Calculations with revPBE+D3(BJ) in CP2K supply the formation energy and mean nearest-neighbour distance of 10 crystals of space group P3m1, and these values make up the table below.

```
crystal	formation energy (eV/atom)	mean nearest-neighbour distance (Å)
ZnSnN2	0.1727	2.0453
AuBiSe2	0.1098	2.7163
ZnGeN2	-0.0012	1.8775
Al3In3As4N2	-0.0851	2.2814
In2Se3	-0.1943	2.5895
CdPbTeSe	-0.2386	2.8013
Al3SbPN	-0.2466	2.1592
Al2InAsP2	-0.3338	2.4050
ZnSiN2	-0.5221	1.7724
Al2InAsN2	-0.7231	2.0308
```

No clear tendency links the mean nearest-neighbour distance with the formation energy in this set of crystals.